Computed volume per atom, Young's modulus, bulk modulus and elastic constant C11 for a set of crystals that contain molybdenum

The table contains 11 crystals that contain molybdenum. For each crystal it shows the volume per atom, Young's modulus, bulk modulus and elastic constant C11, calculated with PET-OMat-S in UPET.

| crystal | structure | volume per atom (Å³) | Young's modulus (GPa) | bulk modulus (GPa) | C11 (GPa) |
|---|---|---|---|---|---|
| TiMoCS | P-6m2 | 12.6 | 262.7 | 193 | 330 |
| TaNbCrMoC2 | P3m1 | 12.7 | 269.0 | 228 | 414 |
| CoPtMo2 | I4/mmm | 14.2 | 293.0 | 249 | 324 |
| Ti2AlMoC2 | P6_3mc | 12.5 | 306.9 | 178 | 335 |
| AlNi2Mo | Heusler | 12.9 | 82.2 | 191 | 194 |
| Ta2NbCo8Mo | P3m1 | 12.5 | 256.4 | 206 | 369 |
| NbMo3 | Fm-3m | 16.3 | 244.2 | 230 | 402 |
| MoSiN2 | P3m1 | 10.6 | 315.3 | 238 | 453 |
| K2IrMoO6 | P4/mmm | 12.4 | 240.9 | 162 | 304 |
| CdMoSnO6 | P312 | 13.3 | 98.4 | 104 | 219 |
| KGdMo2O6 | P4/mmm | 13.1 | 138.7 | 158 | 201 |

The highest bulk modulus in the table belongs to CoPtMo2 (249 GPa), and the lowest to CdMoSnO6 (104 GPa). When the crystals are compared by elastic constant C11, those with a higher elastic constant C11 mostly also have a higher bulk modulus. TaNbCrMoC2 and CoPtMo2 do not follow this tendency. TaNbCrMoC2 has the higher elastic constant C11 (414 GPa against 324 GPa), but its bulk modulus is lower (228 GPa against 249 GPa). The mean bulk modulus is 141 GPa for the 3 crystals that contain oxygen and 214 GPa for the crystals that do not.